### Formation energy, band gap and mean nearest-neighbour distance in crystals of space group P-42m, calculated values

Each row gives one of 10 crystals of space group P-42m, with the formation energy, band gap and mean nearest-neighbour distance calculated with PBE in GPAW.

```
crystal    formation energy (eV/atom)  band gap (eV)  mean nearest-neighbour distance (Å)
InTl2SbS4                      -0.236           0.94                                 2.68
In4SbAs2P                      -0.196           0.00                                 2.66
In4SbAsP2                      -0.189           0.00                                 2.64
Zr3HfS8                        -1.359           0.95                                 2.55
Al4SbAsP2                      -0.432           0.62                                 2.46
Si5Sn2C                         0.386           0.00                                 2.21
SiGe5C2                         0.521           0.00                                 2.18
Si5SnC2                         0.400           0.00                                 2.11
Ca2ZnCdO4                      -1.970           1.54                                 2.11
MgZn2SnO4                      -1.515           0.75                                 2.06
```

At 0.521 eV/atom, the formation energy of SiGe5C2 is the highest in the table. That of Ca2ZnCdO4, at -1.970 eV/atom, is the lowest. Crystals with a larger band gap tend to have a lower formation energy, though not in every case. InTl2SbS4 runs against this: its band gap is larger than that of Al4SbAsP2 (0.94 eV against 0.62 eV), yet its formation energy is higher (-0.236 eV/atom against -0.432 eV/atom). A near match in band gap (0.94 eV for InTl2SbS4, 0.95 eV for Zr3HfS8) comes with a clear gap in formation energy (-0.236 eV/atom against -1.359 eV/atom).